# Calculated values of band gaps for crystals that contain strontium

For 11 crystals that contain strontium, the table gives the band gaps as we calculate them with rev-vdW-DF2, using VASP. We relax the crystal structures with r2SCAN before these calculations. Unlike the other columns, the mean atomic mass follows directly from the formula.

| crystal | band gap (eV) | mean atomic mass (u) |
|---|---|---|
| SrHfO3 (cubic perovskite) | 3.77 | 63 |
| SrCaHf2O6 (P4/mmm) | 3.74 | 58 |
| BaSrHf2O6 (P4/mmm) | 3.68 | 68 |
| SrHf2PbO6 (P4/mmm) | 3.25 | 75 |
| SrHf2SnO6 (P4/mmm) | 3.04 | 66 |
| SrMgTi2O6 (I4mm) | 2.51 | 30 |
| SrTi2PbO6 (I4mm) | 1.98 | 49 |
| BaSrTi2O6 (I4mm) | 1.81 | 42 |
| Sr2NbAlO6 (P4/mmm) | 0.49 | 39 |
| Sr2AlO4 (I4/mmm) | 0.00 | 38 |
| Sr2VO4 (I4/mmm) | 0.00 | 41 |

- The 5 crystals that contain hafnium have a mean band gap of 3.50 eV, the others one of 1.13 eV.
- Sorting the rows by band gap shows that the mean atomic mass mostly grows along with it, so a larger band gap tends to mean a higher mean atomic mass.
- The tendency does not hold for SrHfO3 and SrHf2PbO6. Although SrHfO3 has the larger band gap of the two, 3.77 eV against 3.25 eV, its mean atomic mass of 63 u is lower than the 75 u of SrHf2PbO6.